### Densities of crystals of the CsCl type

For 11 crystals of the CsCl type, the table gives densities as calculated with HF in VASP 6.6.1. The mean atomic mass follows directly from each formula.

```
crystal  mean atomic mass (u)  density (g/cm³)
HfN                        96            14.57
HfGe                      126            10.41
AlRu                       64             7.92
PbS                       120             7.54
ZnO                        41             7.20
SnTe                      123             6.37
NbSi                       60             6.19
TiAl                       37             3.70
SiO                        22             3.14
SiF                        24             2.57
MgB                        18             2.30
```

A higher mean atomic mass tends to go with a higher density. SnTe and AlRu run against this: SnTe has the higher mean atomic mass (123 u against 64 u), yet its density is lower (6.37 g/cm³ against 7.92 g/cm³). The lower density of SnTe compared with AlRu comes from its volume per atom, 32.09 Å³ against 13.42 Å³. This more than offsets its heavier atoms. The 3 crystals that contain silicon have a mean density of 3.97 g/cm³, the others one of 7.50 g/cm³. The density ranges from 2.30 g/cm³ for MgB to 14.57 g/cm³ for HfN.